**On the volume per atom and density of crystals that contain silver**

For 10 crystals that contain silver, the table gives the volume per atom and density. The values come from calculations with EAM, carried out in LAMMPS. No calculation enters the mean atomic mass. It is derived from the formula of each crystal.

| crystal | volume per atom (Å³) | density (g/cm³) | mean atomic mass (u) |
|---|---|---|---|
| CoAg (Pmma) | 14.268 | 9.706 | 83.40 |
| Cu3Ag2 (R-3m) | 14.376 | 9.388 | 81.28 |
| Cu2AgAu (P3m1) | 14.762 | 12.147 | 107.98 |
| CuAg (CsCl type) | 14.788 | 9.624 | 85.71 |
| TiTaCu2Ag (I4mm) | 15.314 | 10.058 | 92.76 |
| Ag2Au3Pt5 (P1) | 15.637 | 18.924 | 178.21 |
| CuAgPt (half-Heusler) | 15.925 | 12.739 | 122.17 |
| Ag4Pt (R-3m) | 16.270 | 12.790 | 125.31 |
| AgAu (R-3m) | 16.762 | 15.099 | 152.42 |
| AgAu (Pm) | 16.829 | 15.039 | 152.42 |

Where the density is higher, the mean atomic mass is usually higher too. One exception is CoAg. Its density of 9.706 g/cm³ exceeds the 9.624 g/cm³ of CuAg, but its mean atomic mass (83.40 u) is lower than that of CuAg (85.71 u). For the 4 crystals that contain gold, the mean density is 15.302 g/cm³. It is 10.717 g/cm³ for all other crystals.